The table lists the distance to the site's neighbours and density of states near the Fermi level of 9 point defects in crystals that contain boron, calculated with PBEsol in VASP 6.6.1.

| crystal | crystal structure | defect | mean distance to neighbours (Å) | DOS within 0.4 eV of the Fermi level (states/eV per atom) |
|---|---|---|---|---|
| Ni2B | I4/mcm | 25% Co | 2.4367 | 0.780 |
| Pd3B | Pnma | 25% C | 2.1228 | 0.417 |
| HfTaB2 | P4/mmm | N-doped, cell of 32 atoms | 2.2756 | 0.305 |
| MgHfB4 | Pmmm | Li-doped, cell of 24 atoms | 2.4776 | 0.232 |
| InBP2 | P3m1 | Ge-doped, cell of 36 atoms | 2.3295 | 0.201 |
| ScTaB4 | Pmmm | 6.25% P | 1.9281 | 0.196 |
| YB6 | Pm-3m | 8.33% C | 1.6504 | 0.168 |
| B7P2N5 | R3m | 3.57% Si | 1.7776 | 0.100 |
| B4PN3 | Pmm2 | Te-doped, cell of 32 atoms | 2.0768 | 0.052 |

Most crystals with a higher density of states near the Fermi level also have a larger distance to the site's neighbours, with some exceptions. The trend does not always hold. Pd3B with 25% C has a higher density of states near the Fermi level than Li-doped MgHfB4 (0.417 states/eV per atom against 0.232 states/eV per atom), yet its distance to the site's neighbours is smaller: 2.1228 Å compared with 2.4776 Å. The highest density of states near the Fermi level belongs to Ni2B with 25% Co with 0.780 states/eV per atom, the lowest density of states near the Fermi level to Te-doped B4PN3 with 0.052 states/eV per atom. The 3 crystals that contain phosphorus have a mean density of states near the Fermi level of 0.118 states/eV per atom, the others one of 0.350 states/eV per atom.